The table below lists 10 niobium-doped crystals that contain aluminium with their substitution energy and density of states near the Fermi level, all of them calculated with PBEsol in VASP 6.6.1.

| crystal | crystal structure | defect | substitution energy (eV) | DOS within 0.4 eV of the Fermi level (states/eV per atom) |
|---|---|---|---|---|
| TaAl3 | Cmmm | Nb-doped, cell of 36 atoms | -0.257 | 0.49 |
| Ti3Ta3Al2C4 | P-3m1 | Nb-doped, cell of 48 atoms | 0.096 | 0.31 |
| TiAl2 | Cmmm | Nb-doped, cell of 36 atoms | 0.193 | 0.47 |
| Ti2TaAl5 | P4/mmm | Nb-doped, cell of 32 atoms | -0.233 | 0.51 |
| TiAl3 | I4/mmm | Nb-doped, cell of 36 atoms | -0.089 | 0.41 |
| VAlC2 | P3m1 | Nb-doped, +2% biaxial strain in the (0001) plane, cell of 32 atoms | -0.114 | 0.34 |
| ZrAlWC | P-6m2 | Nb-doped, cell of 32 atoms | 0.202 | 0.48 |
| Zr2AlRh4Pb | R-3m | Nb-doped, cell of 32 atoms | 1.144 | 0.57 |
| Hf3TiAl2C2 | P3m1 | Nb-doped, cell of 32 atoms | 0.090 | 0.34 |
| Lu2Al8Co | P4/mmm | Nb-doped, cell of 33 atoms | 0.645 | 0.33 |

Nb-doped Zr2AlRh4Pb comes out with the highest density of states near the Fermi level in the table, 0.57 states/eV per atom, while Nb-doped Ti3Ta3Al2C4 has the lowest, 0.31 states/eV per atom. In this table the density of states near the Fermi level and the substitution energy don't show any clear relation to each other. The 4 crystals that contain carbon have a mean density of states near the Fermi level of 0.37 states/eV per atom, while the others average 0.46 states/eV per atom. These are neutral defects, and each energy is for atoms exchanged with the pure elements.